Calculated values of maximum zone-centre phonon frequency without LO shift and elastic constant C12 are given below for 12 crystals of space group P3m1 that contain oxygen. All calculations were performed with MACE-MPA-0 in MACE.

```
crystal    max. phonon at Γ, no LO shift (cm⁻¹)  C12 (GPa)
Zn2SeO                                      489         71
ZrHfSnO6                                    600        156
CaTiSeO2                                    546         90
LuYO3                                       493        148
La5YO9                                      503        120
Zn3SnO4                                     543         75
Lu2YSc3O9                                   584        147
LuY2ScO6                                    624        145
ZnCd2SnO4                                   448         89
GdScO3                                      532        143
HfTa3C2O2                                   425        178
CaZn5O6                                     548         92
```

No consistent tendency links the elastic constant C12 to the maximum zone-centre phonon frequency without LO shift among the listed crystals. The 3 crystals that contain scandium have a mean maximum zone-centre phonon frequency without LO shift of 580 cm⁻¹, against 511 cm⁻¹ for the remaining crystals. The maximum zone-centre phonon frequency without LO shift ranges from 425 cm⁻¹ for HfTa3C2O2 to 624 cm⁻¹ for LuY2ScO6.